We calculate the Debye temperature, density of states near the Fermi level and elastic constant C44 of 7 crystals that contain carbon. We use optB86b-vdW and run the calculations in VASP. The table below shows the results.

| crystal | elastic Debye temperature (K) | DOS within 0.2 eV of the Fermi level (states/eV per atom) | C44 (GPa) |
|---|---|---|---|
| VC (rock salt) | 975.77 | 0.6 | 193.9 |
| ZrTaC2 (P4/mmm) | 642.26 | 0.3 | 180.6 |
| TaMoC2 (P4/mmm) | 624.15 | 0.5 | 157.9 |
| TaC (rock salt) | 581.19 | 0.3 | 178.3 |
| ZrRu3C (Pm-3m) | 563.94 | 0.3 | 144.7 |
| Ru3GaC (Pm-3m) | 506.73 | 1.0 | 95.8 |
| TaC (zinc blende) | 366.67 | 0.4 | 84.5 |

The Debye temperature ranges from 366.67 K for TaC (zinc blende) to 975.77 K for VC. The table shows a trend. The Debye temperature is usually higher in crystals whose elastic constant C44 is higher. An exception is TaC (rock salt) against TaMoC2. Its elastic constant C44 is higher (178.3 GPa against 157.9 GPa), yet its Debye temperature is lower (581.19 K against 624.15 K).